## Formation energy and volume per atom of crystals that contain cerium

For 13 crystals that contain cerium I computed the formation energy and volume per atom using PBEsol as implemented in the unnamed plane-wave code. The values are collected below. The mean atomic mass is determined by the formula and is not a computed result.

```
crystal	structure	mean atomic mass (u)	formation energy (eV/atom)	volume per atom (Å³)
CeCuSn	P6_3/mmc	107.46	-0.435	22.273
CeAl3	Cu3Au type	55.27	-0.334	19.848
LaCeCu2Sn2	P-3m1	107.26	-0.520	23.130
K3CeF6	Fm-3m	37.14	-3.122	21.415
Ca3Ce3CdPb	R-3m	107.53	-0.055	28.730
Ce3HfO8	P4/mmm	60.57	-3.464	12.477
Ce3ZrO8	C2/c	53.30	-3.472	12.664
Ce2NbVO8	I-4	46.01	-3.027	12.759
Ce2CdSnO6	R3	60.74	-2.367	14.914
CeHgPd	P-62m	149.04	-0.606	21.659
CeBC	I4mm	54.31	0.150	15.196
LaCeZn4	Imm2	90.09	-0.284	20.475
Ce2BeAs2Te	P-6m2	94.45	-0.614	30.751
```

- Where the volume per atom is larger, the mean atomic mass tends to be higher too, with some exceptions.
- An exception I find is K3CeF6, whose volume per atom (21.415 Å³) is larger than that of Ce3HfO8 (12.477 Å³) while its mean atomic mass (37.14 u) is lower than that of Ce3HfO8 (60.57 u).
- The volume per atom ranges from 12.477 Å³ for Ce3HfO8 to 30.751 Å³ for Ce2BeAs2Te.